# Table of density of states near the Fermi level and distance to the site's neighbours for point defects in crystals that contain scandium

The density of states near the Fermi level and distance to the site's neighbours shown here for 8 point defects in crystals that contain scandium come from r2SCAN calculations run in the unnamed plane-wave code.

| crystal | crystal structure | defect | DOS within 0.4 eV of the Fermi level (states/eV per atom) | mean distance to neighbours (Å) |
|---|---|---|---|---|
| Sc9ZrIn2 | P4/mmm | Hf-doped, cell of 24 atoms | 1.3 | 3.20 |
| Sc7P3 | P6_3mc | W-doped, cell of 40 atoms | 0.8 | 2.62 |
| ScCu | CsCl type | W-doped, cell of 32 atoms | 0.7 | 2.62 |
| ScS | rock salt | Te-doped, cell of 32 atoms | 0.5 | 2.82 |
| Sc2BiP | P6_3/mmc | Sb-doped, cell of 32 atoms | 0.4 | 2.95 |
| Sc5N4 | R-3m | 25% P | 0.3 | 2.53 |
| ScB2 | P6/mmm | N-doped, cell of 24 atoms | 0.3 | 1.83 |
| Sc4InN3 | P6_3/mmc | Zr-doped, cell of 48 atoms | 0.3 | 2.18 |

- Distance to the site's neighbours ranges from 1.83 Å for N-doped ScB2 to 3.20 Å for Hf-doped Sc9ZrIn2.
- Distance to the site's neighbours and density of states near the Fermi level tend to rise together here: a higher density of states near the Fermi level mostly comes with a larger distance to the site's neighbours.
- Compared with Sb-doped Sc2BiP, W-doped Sc7P3 has the higher density of states near the Fermi level (0.8 states/eV per atom against 0.4 states/eV per atom), yet its distance to the site's neighbours, at 2.62 Å against 2.95 Å, is smaller.